**Computed defect formation energy, outward shift of the neighbours and maximum shift of a host atom across point defects in crystals that contain germanium**

The table lists defect formation energy, outward shift of the neighbours and maximum shift of a host atom for 11 point defects in crystals that contain germanium. All values were calculated with SevenNet-l3i5 in SevenNet 0.13.0.

```
crystal      crystal structure                                                               defect  defect formation energy (eV)  mean outward shift of neighbours (Å)  max. shift of a host atom (Å)
Ge15Sn                    P3m1                          Ge vacancy (site 6 of 15), cell of 47 atoms                           1.6                                 -0.39                          0.535
Si5Ge2C3                    C2                                   C-on-Ge antisite, cell of 30 atoms                           0.3                                 -0.36                          0.417
SiGe                      Pmma  Si vacancy, +3% biaxial strain in the (010) plane, cell of 31 atoms                           2.2                                 -0.23                          0.336
GeBi2O5                 Cmc2_1                            O vacancy (1-fold site), cell of 31 atoms                           2.8                                 -0.20                          0.216
Si3GeSnC3                 P3m1                                  Si-on-Sn antisite, cell of 32 atoms                          -2.5                                 -0.12                          0.568
SiGe3O8                     P2                            O vacancy (site 2 of 4), cell of 23 atoms                           4.0                                 -0.06                          0.359
GeSb2Te4                  R-3m          Sb-on-Te antisite (next to 3 Ge and 3 Te), cell of 28 atoms                           0.4                                 -0.06                          0.409
GeSb2Te2Se2               R-3m                                  Se-on-Te antisite, cell of 28 atoms                          -0.1                                 -0.05                          0.421
HfGeO4                  I4_1/a                                  Ge-on-Hf antisite, cell of 24 atoms                           8.1                                 -0.03                          0.176
Ge3SnO8                   Immm                           Ge vacancy (site 2 of 2), cell of 35 atoms                          11.2                                  0.13                          0.231
GeC                     P6_3mc                     Ge-on-C antisite (site 1 of 2), cell of 32 atoms                           1.2                                  0.29                          0.380
```

Maximum shift of a host atom and defect formation energy tend to move in opposite directions. Where the maximum shift of a host atom is larger, the defect formation energy is mostly lower. Not every crystal fits. The Ge vacancy in Ge15Sn has a larger maximum shift of a host atom than the C-on-Ge antisite in Si5Ge2C3 (0.535 Å against 0.417 Å), but a higher defect formation energy (1.6 eV against 0.3 eV).

The defects are neutral. Their energies are for atoms exchanged with the pure elements.